### Table of Poisson's ratio, shear modulus and band gap for crystals of two elements

For 6 crystals of two elements, Poisson's ratio, shear modulus and band gap were computed at the rVV10 level with the unnamed code, as listed below. Unlike the other columns, mean atomic mass follows directly from the formula.

```
crystal  structure  mean atomic mass (u)  Poisson's ratio  shear modulus (GPa)  band gap (eV)
Te2C          Cmce                    89           0.3273                  4.1          0.267
GaSe        P6_3mc                    74           0.2648                 17.4          0.339
ZrS2     CdI2 type                    52           0.2412                 24.4          0.814
Te2C          Pa-3                    89           0.3575                  3.3          1.046
AlSe        P6_3mc                    53           0.2682                 17.1          1.114
SiS2     CdI2 type                    31           0.2343                 29.6          1.324
```

The shear modulus ranges from 3.3 GPa for Te2C (Pa-3) to 29.6 GPa for SiS2. The order by Poisson's ratio is the exact reverse of the order by shear modulus.